# Results for crystals of space group P3m1 that contain phosphorus: mean nearest-neighbour distance and density

The table lists the mean nearest-neighbour distance and density of 12 crystals of space group P3m1 that contain phosphorus, calculated with r2SCAN+D4 in VASP. The mean atomic mass is not a computed result. It follows from the chemical formula. Some of these crystals exist only on paper. Calculations of this kind do not show which of them can be made.

```
crystal  mean nearest-neighbour distance (Å)  mean atomic mass (u)  density (g/cm³)
AuSbPBr                                2.496                107.40            6.900
In2SbP                                 2.625                 95.59            5.298
In2AsP                                 2.574                 83.88            5.196
Ga2SbP                                 2.432                 73.05            5.035
Ga2AsP                                 2.379                 61.34            4.801
Al2SbP                                 2.447                 51.67            3.506
GaBAsP                                 2.154                 46.61            4.632
AlGa2P3                                2.353                 43.23            3.568
GaAlP2                                 2.355                 39.66            3.264
InB2PN2                                1.788                 32.57            5.317
GaB2PN2                                1.723                 25.06            4.425
AlB2PN2                                1.718                 17.93            3.269
```

Crystals with a larger mean nearest-neighbour distance tend to have a higher mean atomic mass as well. An exception is GaAlP2. With a larger mean nearest-neighbour distance than GaBAsP (2.355 Å and 2.154 Å), it has the lower mean atomic mass (39.66 u and 46.61 u). In2SbP shows the largest mean nearest-neighbour distance of the set, 2.625 Å, and AlB2PN2 the smallest, 1.718 Å.